Below, the densities of states near the Fermi level of 12 crystals that contain carbon are shown. These values were obtained from r2SCAN calculations in GPAW. Before these calculations, the structures had been relaxed with rev-vdW-DF2. The mean atomic mass is not a result of the calculations. It follows from the formula.

\begin{tabular}{lrrr}
\hline
crystal & structure & mean atomic mass (u) & DOS within 0.2 eV of the Fermi level (states/eV per atom) \\
\hline
Si3GeSnC3 & P3m1 & 39 & 0.20 \\
SiGe4C3 & P3m1 & 44 & 0.21 \\
ZrGeSnC & P3m1 & 74 & 0.54 \\
Nb2Si3Sn2C3 & P3m1 & 54 & 0.61 \\
GeSn4C3 & P3m1 & 73 & 0.18 \\
Si3Sn2Pb2C3 & P3m1 & 77 & 0.30 \\
Si4GeC3 & P3m1 & 28 & 0.20 \\
Mo3Ge2Sn2C3 & P3m1 & 71 & 0.49 \\
PtSnPbC & P3m1 & 133 & 0.47 \\
NbSiSnC & Pmm2 & 63 & 0.58 \\
WC & R3m & 98 & 0.40 \\
Ge2SnPb2C & P3m1 & 115 & 0.38 \\
\hline
\end{tabular}

Between density of states near the Fermi level and mean atomic mass, no clear connection appears in this table. The crystals that contain germanium number 7. A mean density of states near the Fermi level of 0.31 states/eV per atom is found for them, against 0.47 states/eV per atom for the rest.